For this screening we calculated the density of states near the Fermi level, mean nearest-neighbour distance and maximum atomic spin moment of 9 films that contain nickel using PBEsol as implemented in the unnamed code, and the results are collected in the table.

| crystal | crystal structure | film | DOS within 0.2 eV of the Fermi level (states/eV per atom) | mean nearest-neighbour distance (Å) | max. spin moment of an atom (μB) |
|---|---|---|---|---|---|
| MnGaNi2(100) | I4/mmm | 7.5 Å | 0.75 | 2.4404 | 3.75 |
| Ni3Au2(10-11) | R-3m | 4.7 Å | 1.64 | 2.4368 | 0.80 |
| Co3Ni2Ru(11-20) | P3m1 | 6.3 Å | 1.36 | 2.3771 | 1.92 |
| MnFeNiPt(11-20) | R3m | 5.3 Å | 1.20 | 2.4341 | 3.82 |
| CoNiRu2(110) | Pmmm | 8.4 Å | 1.38 | 2.4806 | 1.20 |
| CoNi6Cu(111) | – | 8 Å, Co at the surface | 1.35 | 2.4132 | 1.84 |
| Ni3Cu(111) | – | 8 Å, Cu at the surface | 1.36 | 2.4336 | 0.53 |
| Fe5Ni4Pt(110) | P4/mmm | 3.6 Å | 1.06 | 2.4022 | 2.91 |
| Fe2Ni(010) | Immm | 6.8 Å | 1.05 | 2.4281 | 2.81 |

At the top of the range, the mean nearest-neighbour distance of CoNiRu2(110) is largest, at 2.4806 Å. At the bottom sits Co3Ni2Ru(11-20), with 2.3771 Å. The density of states near the Fermi level does not follow the mean nearest-neighbour distance in any obvious way here. The mean nearest-neighbour distance hardly separates Ni3Au2(10-11) from MnFeNiPt(11-20) (2.4368 Å against 2.4341 Å), while the density of states near the Fermi level does, at 1.64 states/eV per atom and 1.20 states/eV per atom.